### Calculated maximum zone-centre phonon frequency without LO shift and volume per atom of crystals that contain zinc

The values in the table below are the maximum zone-centre phonon frequency without LO shift and volume per atom of 16 crystals that contain zinc, calculated with PBEsol using VASP 6.6.1.

| crystal | max. phonon at Γ, no LO shift (cm⁻¹) | volume per atom (Å³) |
|---|---|---|
| LaZn3 (Cu3Au type) | 155.2 | 20.968 |
| SrZn5 (P6/mmm) | 217.8 | 17.804 |
| Zn2Cd2TeSe3 (P3m1) | 223.8 | 26.674 |
| Sc2ZnSn (P4/mmm) | 228.0 | 19.864 |
| MgZn2 (cubic Laves) | 276.8 | 15.925 |
| Zn2Cd3Se2S3 (Cm) | 313.4 | 23.639 |
| LaZn3Si2 (P6/mmm) | 320.5 | 17.667 |
| Zn2SeS (P6_3mc) | 330.9 | 20.799 |
| Zn5Hg3SeS7 (P3m1) | 332.3 | 21.854 |
| ZnAl2Se4 (I-42m) | 403.4 | 23.418 |
| Zn2CdO3 (I-4m2) | 511.0 | 13.177 |
| Mg3Zn2CdO6 (P31m) | 547.9 | 12.520 |
| ZnMoO3 (R-3) | 682.7 | 10.571 |
| Zn2SiO4 (spinel) | 804.1 | 9.707 |
| HfZnSi2O7 (C2) | 1125.8 | 11.485 |
| LiZnC12 (P6/mmm) | 1411.9 | 11.707 |

The highest maximum zone-centre phonon frequency without LO shift belongs to LiZnC12 and the lowest maximum zone-centre phonon frequency without LO shift belongs to LaZn3, with values of 1411.9 cm⁻¹ and 155.2 cm⁻¹. The volume per atom tends to move opposite to the maximum zone-centre phonon frequency without LO shift, in the sense that crystals whose maximum zone-centre phonon frequency without LO shift is higher mostly have a smaller volume per atom. ZnAl2Se4 and SrZn5 go against the trend. With a maximum zone-centre phonon frequency without LO shift of 403.4 cm⁻¹, ZnAl2Se4 lies above SrZn5 at 217.8 cm⁻¹, while its volume per atom is larger, at 23.418 Å³ against 17.804 Å³. The 5 crystals that contain oxygen have a mean maximum zone-centre phonon frequency without LO shift of 734.3 cm⁻¹, while the others average 383.1 cm⁻¹.